Results: maximum atomic spin moments of crystals that contain carbon

This page collects the maximum atomic spin moments of 6 crystals that contain carbon, as calculated with r2SCAN+rVV10 in VASP. For the structures, we used geometries relaxed with r2SCAN. Unlike the other columns, the mean atomic mass comes straight from the formula rather than from the calculations.

```
crystal            max. spin moment of an atom (μB)  mean atomic mass (u)
Hf3Cr3C4 (P3m1)                               2.658                  74.0
AlFe6SnC2 (Fm-3m)                             2.057                  50.5
ZrCr2CN2 (I4mm)                               2.843                  39.2
KMnCO3F (P-6m2)                               4.620                  24.7
FeCO3 (R-3c)                                  3.658                  23.2
MnCO3 (R-3c)                                  4.561                  23.0
```

Broadly speaking, crystals whose maximum atomic spin moment is larger mostly have a lower mean atomic mass. One exception is Hf3Cr3C4 against AlFe6SnC2: Hf3Cr3C4 has the larger maximum atomic spin moment (2.658 μB against 2.057 μB), yet its mean atomic mass is higher, at 74.0 u compared with 50.5 u.